### Computed net spin moments per atom of selected crystals that contain vanadium

For 11 crystals that contain vanadium, the table reports the net spin moments per atom, computed at the HSE06 level in the unnamed plane-wave code. Structural relaxation was carried out separately, with PBEsol, before the properties were computed. Unlike the other columns, the mean atomic mass is obtained from the formula alone.

| crystal | net moment per atom (μB) | mean atomic mass (u) |
|---|---|---|
| V3CrO8 (Cmmm) | 0.417 | 27.73 |
| V6O7F5 (C2) | 0.611 | 28.48 |
| Ti2NbVO8 (Immm) | 0.167 | 30.63 |
| HfTiV2O8 (Pmmm) | 0.167 | 38.02 |
| VInO3 (Pnma) | 0.400 | 42.75 |
| HfNbVMoO8 (Pmmm) | 0.333 | 45.52 |
| Ba2VCoO6 (Pmm2) | 0.304 | 48.05 |
| TiVSn2S8 (C2/m) | 0.077 | 49.39 |
| VSn2SbO6 (Pmm2) | 0.083 | 50.61 |
| VCuHI2 (P2/m) | 0.000 | 73.86 |
| VAu4 (C2/m) | 0.000 | 167.76 |

The 8 crystals that contain oxygen have a mean net spin moment per atom of 0.310 μB, compared with 0.026 μB for the others. In general, a larger net spin moment per atom is accompanied by a lower mean atomic mass, with some exceptions. HfNbVMoO8 and Ti2NbVO8 run against the tendency: with a net spin moment per atom of 0.333 μB against 0.167 μB, HfNbVMoO8 has the larger net spin moment per atom, whereas its mean atomic mass, 45.52 u against 30.63 u, is higher.